The table lists the band gap, density and volume per atom of 13 crystals of space group P3m1, calculated with vdW-DF-cx in SIESTA 5.4.2.

| crystal | band gap (eV) | density (g/cm³) | volume per atom (Å³) |
|---|---|---|---|
| TiNbC | 0.00 | 6.36 | 13.3 |
| Ta2W2Se5S3 | 0.00 | 8.39 | 20.1 |
| TiTa2Mo2Se10 | 0.00 | 7.31 | 21.1 |
| Hf3Se2S4 | 0.51 | 6.70 | 22.6 |
| Zn6Se5S | 1.41 | 4.97 | 22.8 |
| HfPd4Te5Se5 | 0.00 | 7.75 | 23.4 |
| Zn5CdSe6 | 1.08 | 5.38 | 23.5 |
| SnSeS | 0.63 | 5.12 | 24.8 |
| BiPTe | 0.00 | 7.25 | 28.1 |
| Cd6Se5S | 0.68 | 5.35 | 28.5 |
| ScGe2SbTe5 | 0.38 | 5.99 | 29.3 |
| Hg6Se5S | 0.00 | 7.62 | 29.6 |
| Ba3SiSe | 0.50 | 4.56 | 37.8 |

Across Zn6Se5S 1.41 eV, Cd6Se5S 0.68 eV, Hg6Se5S 0.00 eV, where one element moves down its group, the band gap drops step by step. As a tendency, the density is lower where the band gap is larger. An exception: Zn5CdSe6 has a larger band gap than Ba3SiSe (1.08 eV against 0.50 eV), and still its density of 5.38 g/cm³ is higher than that of Ba3SiSe, 4.56 g/cm³.